Computed distance to the site's neighbours and change in volume per atom of selected point defects in crystals that contain hafnium

This brief collects calculated values of distance to the site's neighbours and change in volume per atom for 11 point defects in crystals that contain hafnium. All calculations were done with PET-MAD-S 1.6 in UPET 0.3.1.

| crystal | crystal structure | defect | mean distance to neighbours (Å) | change in volume (%) |
|---|---|---|---|---|
| Hf5Al2C3 | R-3m | 6.67% Nb | 2.23 | -0.641 |
| HfSnO4 | Cmmm | 12.5% F, +3% biaxial strain in the (001) plane | 2.23 | 3.522 |
| ZrHf3N4 | P4/mmm | Ta-doped, cell of 32 atoms | 2.26 | -0.808 |
| HfTa2C3 | Immm | Nb-doped, cell of 30 atoms | 2.27 | 0.046 |
| MgHf2IN3 | P4/mmm | Cu-doped, cell of 28 atoms | 2.28 | 0.273 |
| Zr4HfN5 | R-3m | 8.33% Sn | 2.29 | 0.787 |
| HfTi5N6 | C2/m | Bi-doped, cell of 36 atoms | 2.32 | 3.595 |
| Hf2S | P6_3/mmc | 6.25% Zr, −0.8% biaxial strain in the (0001) plane | 2.64 | 0.228 |
| HfTi2N3 | P-3m1 | 16.7% Se | 2.67 | 11.399 |
| ZrHfSeC | R3m | 14.3% P, −2.4% biaxial strain in the (0001) plane | 2.71 | -0.821 |
| ZrHf5 | P-6m2 | W-doped, cell of 24 atoms | 3.13 | -1.773 |

Across these entries, the distance to the site's neighbours and the change in volume per atom vary without an evident pattern between them. Compare Hf2S with 6.25% Zr (distance to the site's neighbours 2.64 Å, change in volume per atom 0.228 %) with HfTi2N3 with 16.7% Se (distance to the site's neighbours 2.67 Å, change in volume per atom 11.399 %): the first property is nearly equal, the second is not.